Table of lattice parameter a, Fermi velocity, lattice parameter b and density: crystals of space group Immm

This table holds lattice parameter a, Fermi velocity, lattice parameter b and density of 9 crystals of space group Immm. Each value is an LDA result from VASP.

```
crystal  a (Å)  mean Fermi velocity (×10⁵ m/s)   b (Å)  density (g/cm³)
NiIr2    2.684                            3.78  3.6601             19.2
WMo3     3.124                            7.12  4.4153             12.9
NiRu2    2.634                            3.94  3.6038             11.8
NbMo3    3.144                            7.21  4.4484             10.1
VMo3     3.073                            6.76  4.3420              9.7
NiCu2    2.465                            4.91  3.4836              9.7
TiMo3    3.117                            5.37  4.3732              9.3
VNi2     2.466                            3.66  3.4972              8.7
HfSi2    3.086                            5.79  3.3832              8.4
```

7.21 ×10⁵ m/s for NbMo3 is the highest Fermi velocity listed. The lowest is 3.66 ×10⁵ m/s, for VNi2. Sorting by lattice parameter a brings out a trend. A larger lattice parameter a generally means a higher Fermi velocity. Against the trend, NiIr2 has a larger lattice parameter a than NiCu2, 2.684 Å against 2.465 Å, and a Fermi velocity that is lower, 3.78 ×10⁵ m/s against 4.91 ×10⁵ m/s. Similar lattice parameter a does not mean similar Fermi velocity. For NbMo3 and TiMo3, the lattice parameter a is 3.144 Å and 3.117 Å, the Fermi velocity 7.21 ×10⁵ m/s and 5.37 ×10⁵ m/s. Of the crystals listed, 4 contain nickel. For them the Fermi velocity averages 4.07 ×10⁵ m/s. The remaining crystals average 6.45 ×10⁵ m/s.